Here we look at 11 films with (010) faces. For each one, the mean nearest-neighbour distance, surface energy and work function were computed with PBEsol, using Quantum ESPRESSO, and the results are collected in the table.

```
crystal          crystal structure    film  mean nearest-neighbour distance (Å)  surface energy (J/m²)  work function (eV)
ZrHf4N5(010)                  Immm   6.8 Å                                 2.19                  1.686                2.37
ZrTiSi2(010)                Pmc2_1   5.1 Å                                 2.51                  2.501                3.98
Mg3Cu5(010)                   Amm2   6.0 Å                                 2.54                  1.435                4.08
TiMoSi2(010)                P2_1/m   4.0 Å                                 2.51                  2.121                4.36
NiPdGe2(010)                Pmc2_1  12.0 Å                                 2.40                  1.685                4.36
MgFeF4(010)                   Cmmm  10.2 Å                                 1.97                  0.627                4.39
CuAg2Sn(010)                P2_1/m   4.5 Å                                 2.71                  0.861                4.49
HfTiSi4(010)                  Amm2   5.4 Å                                 2.51                  2.259                4.53
Cu3Pt(010)                    C2/m   5.4 Å                                 2.48                  2.061                4.64
ScAl2In3N6(010)               C2/m  14.1 Å                                 2.09                  2.272                4.76
Ta2AsP(010)                   Imm2   8.5 Å                                 2.51                  2.887                4.77
```

It is worth checking whether mean nearest-neighbour distance and surface energy are related. In this table they show no clear connection.